**Calculated elastic constant C12, formation energy and elastic constant C11 for crystals of space group R-3m**

Here I have collected elastic constant C12, formation energy and elastic constant C11 for 10 crystals of space group R-3m. All values were calculated with PET-MAD-S 1.6, using UPET.

| crystal | C12 (GPa) | formation energy (eV/atom) | C11 (GPa) |
|---|---|---|---|
| K4HgAs2 | 10.3 | -0.58 | 26.62 |
| K4BrCl3 | 8.9 | -2.22 | 31.76 |
| Li4AgBr5 | 18.2 | -1.58 | 53.26 |
| MgSn2Bi2 | 24.1 | 0.01 | 70.67 |
| CdHgC2N4 | 68.1 | 0.17 | 101.74 |
| SrMgS2 | 41.5 | -2.04 | 107.00 |
| ZrHfH4 | 86.1 | -0.56 | 159.66 |
| TaNb6N7 | 169.3 | -1.12 | 347.92 |
| ZrNb4C2N3 | 156.9 | -1.05 | 408.87 |
| Zr5C2N3 | 109.4 | -1.67 | 413.91 |

The formation energy is highest for CdHgC2N4, with 0.17 eV/atom, and lowest for K4BrCl3, with -2.22 eV/atom. Across these crystals, the formation energy does not follow the elastic constant C12 in any obvious way.